Films with (100) faces: minimum direct gap, ionisation energy and electron affinity

Each row of the table is one of 13 films with (100) faces, and the columns give the minimum direct gap, ionisation energy and electron affinity. All values come from calculations with LDA, run in CP2K. Before these calculations, all structures were relaxed with a different method, PBE.

| crystal | crystal structure | film | minimum direct gap (eV) | ionisation energy (eV) | electron affinity (eV) |
|---|---|---|---|---|---|
| Al2O3(100) | Pbcn | 14.2 Å | 4.081 | 6.40 | 2.360 |
| LaAlO3(100) | I4/mcm | 10.8 Å | 3.490 | 6.49 | 2.998 |
| ScInO3(100) | C2/m | 5.8 Å | 2.696 | 6.94 | 4.472 |
| TiGeO4(100) | Cmmm | 6.5 Å | 2.271 | 8.08 | 5.809 |
| GaAlN2(100) | Pmn2_1 | 6.3 Å | 2.192 | 6.15 | 3.957 |
| GeSnO4(100) | P-42_1m | 4.7 Å | 2.011 | 8.22 | 6.209 |
| K2CdSiSe4(100) | I-4 | 11.3 Å | 1.545 | 5.34 | 3.792 |
| Si2Ge3Sn(100) | I-4m2 | 4.1 Å, H-capped | 1.418 | 4.61 | 3.195 |
| Al3Ga2As2P3(100) | Imm2 | 7.9 Å | 1.271 | 5.55 | 4.279 |
| Sc3GaN4(100) | I4/mmm | 4.5 Å | 1.228 | 4.20 | 2.971 |
| Ga2In3As5(100) | I-4m2 | 4.3 Å | 1.028 | 5.15 | 4.118 |
| Sn4PbSe5(100) | I4/mmm | 8.6 Å | 0.822 | 4.86 | 4.098 |
| Al2GaIn2Sb5(100) | Imm2 | 6.8 Å | 0.473 | 4.96 | 4.690 |

The ionisation energy and the minimum direct gap tend to go together in this table: a higher ionisation energy usually comes with a larger minimum direct gap. Compare GeSnO4(100) with Al2O3(100). Although GeSnO4(100) has the higher ionisation energy (8.22 eV, against 6.40 eV for Al2O3(100)), its minimum direct gap of 2.011 eV is smaller than the 4.081 eV of Al2O3(100). Ga2In3As5(100) and Si2Ge3Sn(100) also go against the tendency. Of the two, Ga2In3As5(100) has the higher ionisation energy (5.15 eV versus 4.61 eV), and still its minimum direct gap is smaller, with 1.028 eV for Ga2In3As5(100) against 1.418 eV for Si2Ge3Sn(100). Al2O3(100) has the largest minimum direct gap in this set, 4.081 eV, while Al2GaIn2Sb5(100) has the smallest, 0.473 eV. The 5 crystals that contain oxygen have a mean minimum direct gap of 2.910 eV, and the others one of 1.247 eV.